## Crystals that contain oxygen: mean nearest-neighbour distance, minimum direct gap and density

We calculated the mean nearest-neighbour distance, minimum direct gap and density of 19 crystals that contain oxygen with LDA+U, using the unnamed plane-wave code. The results are listed below. The column for mean atomic mass comes from the formula, not from the calculations.

```
crystal,mean nearest-neighbour distance (Å),minimum direct gap (eV),mean atomic mass (u),density (g/cm³)
KPb2BiO6 (I-42m),2.2309,1.2,75.8,8.84
KLaZr2O6 (Fm-3m),2.2125,2.6,45.6,5.55
SrCaZr2O6 (P4/mmm),2.2083,3.4,40.6,4.96
KZr2BiO6 (I-42m),2.1714,2.5,52.7,6.60
Ba2TiPbO6 (Amm2),2.1117,1.4,62.6,7.47
YAuO2 (P6_3/mmc),2.0494,2.5,79.5,8.40
ZnSnO3 (R32),2.0115,1.7,46.4,6.97
KGe2BiO6 (I-42m),2.0107,1.4,48.9,7.65
La2MgSiO6 (R-3),1.9394,4.1,42.6,6.66
ZrGeO4 (P-4m2),1.9362,1.2,38.0,6.16
LiYO2 (P6_3/mmc),1.8754,3.4,32.0,3.69
ZrSiO4 (Cmmm),1.8363,1.4,30.6,5.05
SnSiO4 (Cmmm),1.8222,2.4,35.1,6.03
TiSiO4 (Cmmm),1.8080,1.4,23.3,4.35
SiGeO4 (Cmmm),1.7925,3.4,27.5,5.43
ZrSiN2O (P2_1),1.7341,3.2,32.7,3.54
TiSiN2O (P2_1),1.7013,2.8,24.0,2.88
SiGeN2O (P2_1),1.6851,4.0,28.9,3.81
CrWO6 (Pm),1.6668,2.4,41.5,4.88
```

Crystals with a higher mean atomic mass mostly have a higher density as well. The tendency does not hold for ZrSiN2O and SiGeO4. Although ZrSiN2O has a higher mean atomic mass (32.7 u against 27.5 u), its density of 3.54 g/cm³ is lower than the 5.43 g/cm³ of SiGeO4. The volume per atom is 15.312 Å³ for ZrSiN2O and 8.389 Å³ for SiGeO4. This difference more than makes up for the heavier atoms of ZrSiN2O, which is why ZrSiN2O has the lower density.